### Density, Poisson's ratio and transverse speed of sound for a set of crystals that contain calcium

For 9 crystals that contain calcium, I calculated the density, Poisson's ratio and transverse speed of sound with PET-OMAD-S in UPET. The results are in the table below.

| crystal | structure | density (g/cm³) | Poisson's ratio | transverse speed of sound (km/s) |
|---|---|---|---|---|
| Ca2ZnH6 | I4/mmm | 2.9 | 0.22 | 3.477 |
| CaGaSiH | P3m1 | 3.5 | 0.22 | 3.323 |
| CaGa | Cmcm | 3.6 | 0.22 | 2.634 |
| BaSrCa2Sn2 | Pmn2_1 | 4.3 | 0.24 | 2.032 |
| Ca2Mg3CdSb4 | Cm | 4.5 | 0.24 | 2.366 |
| Ca3TlN | Pm-3m | 4.9 | 0.26 | 2.487 |
| Ca4In4Sb3As | R3m | 5.0 | 0.20 | 2.399 |
| CaLa3 | Cu3Au type | 5.3 | 0.34 | 1.242 |
| Sr3Ca3Au2Hg2 | Amm2 | 6.5 | 0.31 | 1.448 |

The transverse speed of sound and the Poisson's ratio tend to move in opposite directions: crystals with a higher transverse speed of sound mostly show a lower Poisson's ratio. This does not hold for Ca2ZnH6 and Ca4In4Sb3As. The transverse speed of sound of Ca2ZnH6 is higher, at 3.477 km/s against 2.399 km/s, but its Poisson's ratio is higher, at 0.22 against 0.20. In the table, CaLa3 has the highest Poisson's ratio and Ca4In4Sb3As the lowest Poisson's ratio, with values of 0.34 and 0.20 respectively.